The table lists 14 crystals of space group P4/mmm that contain oxygen with their density and band gap. All values were calculated with MS2 in VASP 6.6.1.

| crystal | density (g/cm³) | band gap (eV) |
|---|---|---|
| Sr2TiSnO6 | 5.7 | 3.3 |
| Sr2HfTiO6 | 6.4 | 2.8 |
| Sr2ZrTiO6 | 5.2 | 2.7 |
| Ba2TiSnO6 | 6.7 | 2.2 |
| BaSrSeO | 4.9 | 2.0 |
| Ba2HfGeO6 | 7.8 | 1.8 |
| MgZnO2 | 5.3 | 1.7 |
| TaInSn2O6 | 7.7 | 1.6 |
| ScTaSn2O6 | 7.0 | 1.5 |
| TaAlSn2O6 | 7.6 | 1.1 |
| TaRuPb2O6 | 10.2 | 0.0 |
| TiNbPb2O6 | 8.5 | 0.0 |
| Ba2NbRuO6 | 7.0 | 0.0 |
| Sr2HfRuO6 | 7.1 | 0.0 |

- In density, ScTaSn2O6 and Sr2HfRuO6 are nearly alike, at 7.0 g/cm³ and 7.1 g/cm³. In band gap they differ clearly, at 1.5 eV and 0.0 eV.
- The density and the band gap tend to move in opposite directions. Where the density is higher, the band gap is mostly smaller.
- Compare Ba2HfGeO6 and Ba2NbRuO6. The density of Ba2HfGeO6 is higher, at 7.8 g/cm³ against 7.0 g/cm³. Yet its band gap is larger: 1.8 eV against 0.0 eV.
- On average, the band gap is 0.0 eV for the 3 crystals that contain ruthenium, and 1.9 eV for the rest.